A table of crystals that contain bismuth with their volume per atom, minimum optical phonon frequency and elastic constant C13

Here are 11 crystals that contain bismuth together with their volume per atom, minimum optical phonon frequency and elastic constant C13. These values are calculated, not measured: the method is MACE-MPA-0, and the program is MACE.

```
crystal,structure,volume per atom (Å³),min. optical phonon at Γ (cm⁻¹),C13 (GPa)
LaCu2BiSe2O2,P4mm,18.15,27.40,51
NiBi2,P31m,24.82,41.03,30
La2InBiO6,P-6m2,17.09,-36.40,80
NiPdBi2,P-3m1,21.43,77.40,58
MgTiNi2Bi2,R3m,19.66,65.39,51
Ga7BiAs3N3,R3m,19.72,17.87,20
NaBiSe2,R3m,35.32,42.23,14
GaInBi2S6,P-6m2,25.24,-84.56,49
Cd4Bi2O,I4/mmm,24.15,30.16,54
TiFe2BiO6,R3,12.20,103.56,88
NaNb2BiO6,P4mm,13.54,33.90,85
```

In most rows, the volume per atom is smaller when the elastic constant C13 is higher. This is a tendency rather than a strict rule. Compare NiPdBi2 and LaCu2BiSe2O2. NiPdBi2 has the higher elastic constant C13, 58 GPa against 51 GPa. But its volume per atom, 21.43 Å³, is larger than the 18.15 Å³ of LaCu2BiSe2O2.

The same kind of exception turns up again for GaInBi2S6 and Ga7BiAs3N3. Here GaInBi2S6 has the higher elastic constant C13, 49 GPa against 20 GPa for Ga7BiAs3N3, yet its volume per atom of 25.24 Å³ is larger than the 19.72 Å³ found for Ga7BiAs3N3. The highest elastic constant C13 in the table belongs to TiFe2BiO6 (88 GPa). The lowest belongs to NaBiSe2 (14 GPa). Before going on, check the phonon frequencies for negative values. A negative value here means the frequency is imaginary, and that in turn means the structure is not stable in this form.